# Calculated lattice parameter b, lattice parameter a and bulk modulus for crystals of space group P-1

For 6 crystals of space group P-1, the table reports the lattice parameter b, lattice parameter a and bulk modulus. These are calculated values: the unnamed code was used with r2SCAN throughout.

```
crystal,b (Å),a (Å),bulk modulus (GPa)
Sr3Cu2PbO6,7.05,6.85,107.41
TaNbW2Si8,6.48,4.60,207.93
Ba2NaCu2AgO4,6.38,5.50,46.05
ZrHfPb4,6.12,6.12,78.71
ZrHfSi4,5.18,5.18,131.96
ZrGe2SnO8,4.93,4.92,249.02
```

ZrGe2SnO8 has the highest bulk modulus in this set, 249.02 GPa, while Ba2NaCu2AgO4 has the lowest, 46.05 GPa. Looking at the bulk modulus and the lattice parameter a side by side, one tends to fall as the other rises. Sr3Cu2PbO6 and Ba2NaCu2AgO4 go against this tendency. The bulk modulus of Sr3Cu2PbO6 (107.41 GPa) is higher than that of Ba2NaCu2AgO4 (46.05 GPa), yet its lattice parameter a (6.85 Å) is larger than the lattice parameter a of Ba2NaCu2AgO4 (5.50 Å).